For 7 crystals with the bcc structure, the product of resistivity and mean free path and density of states near the Fermi level were calculated with PBE, using FLEUR, and the results are collected in the following table. The calculations use structures that had previously been relaxed with PBEsol.

```json
[
  {"crystal": "V", "resistivity × mean free path (×10⁻¹⁶ Ω m²)": 3.4, "DOS within 0.2 eV of the Fermi level (states/eV per atom)": 1.716},
  {"crystal": "Nb", "resistivity × mean free path (×10⁻¹⁶ Ω m²)": 3.8, "DOS within 0.2 eV of the Fermi level (states/eV per atom)": 1.471},
  {"crystal": "Ta", "resistivity × mean free path (×10⁻¹⁶ Ω m²)": 4.1, "DOS within 0.2 eV of the Fermi level (states/eV per atom)": 1.306},
  {"crystal": "Ti", "resistivity × mean free path (×10⁻¹⁶ Ω m²)": 4.6, "DOS within 0.2 eV of the Fermi level (states/eV per atom)": 2.168},
  {"crystal": "Fe", "resistivity × mean free path (×10⁻¹⁶ Ω m²)": 5.1, "DOS within 0.2 eV of the Fermi level (states/eV per atom)": 0.938},
  {"crystal": "Mo", "resistivity × mean free path (×10⁻¹⁶ Ω m²)": 5.8, "DOS within 0.2 eV of the Fermi level (states/eV per atom)": 0.620},
  {"crystal": "Na", "resistivity × mean free path (×10⁻¹⁶ Ω m²)": 14.0, "DOS within 0.2 eV of the Fermi level (states/eV per atom)": 0.452}
]
```

Of the crystals listed, Na has the largest product of resistivity and mean free path, 14.0 ×10⁻¹⁶ Ω m², and V the smallest, 3.4 ×10⁻¹⁶ Ω m². In general, a higher density of states near the Fermi level goes together with a smaller product of resistivity and mean free path. An exception is Ti. Its density of states near the Fermi level of 2.168 states/eV per atom exceeds the 1.471 states/eV per atom of Nb, but its product of resistivity and mean free path, 4.6 ×10⁻¹⁶ Ω m², is larger than that of Nb, 3.8 ×10⁻¹⁶ Ω m².